Films that contain oxygen: minimum direct gap, ionisation energy and electron affinity

The table lists minimum direct gap, ionisation energy and electron affinity for 6 films that contain oxygen. All values were calculated with B3LYP in the unnamed plane-wave code. Before these calculations, each structure was relaxed with PBE.

| crystal | crystal structure | film | minimum direct gap (eV) | ionisation energy (eV) | electron affinity (eV) |
|---|---|---|---|---|---|
| V2Cd2O7(110) | C2/m | 5.5 Å | 4.41 | 8.502 | 4.144 |
| Zr3HfO8(010) | Immm | 10.4 Å | 4.47 | 8.172 | 3.779 |
| TiO2(001) | Pnma | 18.1 Å | 4.45 | 7.738 | 3.478 |
| TaAlN2O(010) | Cc | 9.2 Å | 2.71 | 5.942 | 3.281 |
| CO2(001) | P4_12_12 | 4.2 Å | 7.66 | 10.575 | 3.018 |
| HfTiO4(100) | C2/m | 6.1 Å | 3.76 | 6.709 | 2.954 |

The ionisation energy ranges from 5.942 eV for TaAlN2O(010) to 10.575 eV for CO2(001). Minimum direct gap and ionisation energy go together, as a rule. A larger minimum direct gap mostly comes with a higher ionisation energy. Exceptions exist. Take Zr3HfO8(010): its minimum direct gap, 4.47 eV, is larger than that of V2Cd2O7(110), 4.41 eV. Yet its ionisation energy, 8.172 eV, is lower than that of V2Cd2O7(110), 8.502 eV.